# Summary of heat capacity at 300 K, bulk modulus, density and transverse speed of sound for crystals of space group P-43m

This table holds calculated heat capacity at 300 K, bulk modulus, density and transverse speed of sound for 10 crystals of space group P-43m, obtained with PET-OMAD-S in UPET 0.3.1.

```
crystal	isobaric heat capacity at 300 K (J/(K·mol of atoms))	bulk modulus (GPa)	density (g/cm³)	transverse speed of sound (km/s)
Mg3ZnTe4	23.7	37.4	4.21	1.8
Li4MgZn3As4	23.0	53.9	4.32	3.0
Ni4Si5Ge3	22.7	129.4	5.93	2.6
Be3HgTe4	22.2	54.5	6.13	2.1
Zn4TeO3	22.2	103.2	6.08	2.0
Zn4SeO3	21.6	113.4	5.78	2.2
Zn4SO3	21.1	119.7	5.30	2.5
Ga3BP4	20.8	96.2	4.05	3.6
B4As3N	16.6	172.7	5.11	5.1
Ga3BN4	16.2	219.8	5.86	4.6
```

The lowest transverse speed of sound in the table belonged to Mg3ZnTe4 (1.8 km/s), the highest to B4As3N (5.1 km/s). As a tendency, crystals with a higher transverse speed of sound showed a lower heat capacity at 300 K. One exception was Li4MgZn3As4: its transverse speed of sound was higher than that of Zn4SeO3 (3.0 km/s against 2.2 km/s), yet its heat capacity at 300 K was higher (23.0 J/(K·mol of atoms) against 21.6 J/(K·mol of atoms)). Across the table, the 3 crystals that contain boron had a mean transverse speed of sound of 4.4 km/s, and the others one of 2.3 km/s. For Zn4SO3 2.5 km/s, Zn4SeO3 2.2 km/s, Zn4TeO3 2.0 km/s, the transverse speed of sound went down with each step down the group.